# Table of minimum direct gap and effective hole mass for sheets that contain selenium

This table lists minimum direct gap and effective hole mass for 16 sheets that contain selenium. All values were calculated with LDA in SIESTA 5.4.2. The structures used here come from an earlier relaxation with PBE+D3(BJ).

```
crystal                form  minimum direct gap (eV)  hole mass (mₑ)
GeSn3Se7S          2 layers                      0.4           0.302
Hf2SeS3            2 layers                      0.7           0.209
ZrSnSe3S           2 layers                      0.8           0.283
Sb2Se3             3 layers                      0.8           0.354
Sb2Te2Se       single layer                      0.9           0.595
PtSnSe2S2          2 layers                      0.9           0.346
Sn2SeS3        single layer                      1.0           0.442
WMoSe3S            3 layers                      1.1           0.973
WMoSeS3            2 layers                      1.3           1.069
WMo2Se3S3          2 layers                      1.4           1.079
Sc2BiSbTe2Se4  single layer                      1.4           0.394
Ga5InSe4S2         2 layers                      1.5           3.522
WMoSe4         single layer                      1.6           0.584
In4Se3S        single layer                      1.7           3.304
W2SeS3         single layer                      1.8           0.449
GaSe           single layer                      2.1           2.765
```

The effective hole mass ranges from 0.209 mₑ for Hf2SeS3 to 3.522 mₑ for Ga5InSe4S2. Where the minimum direct gap is larger, the effective hole mass is usually larger too. W2SeS3 and WMo2Se3S3 run against this tendency. The minimum direct gap of W2SeS3 is larger, at 1.8 eV against 1.4 eV. Yet its effective hole mass is smaller, at 0.449 mₑ against 1.079 mₑ.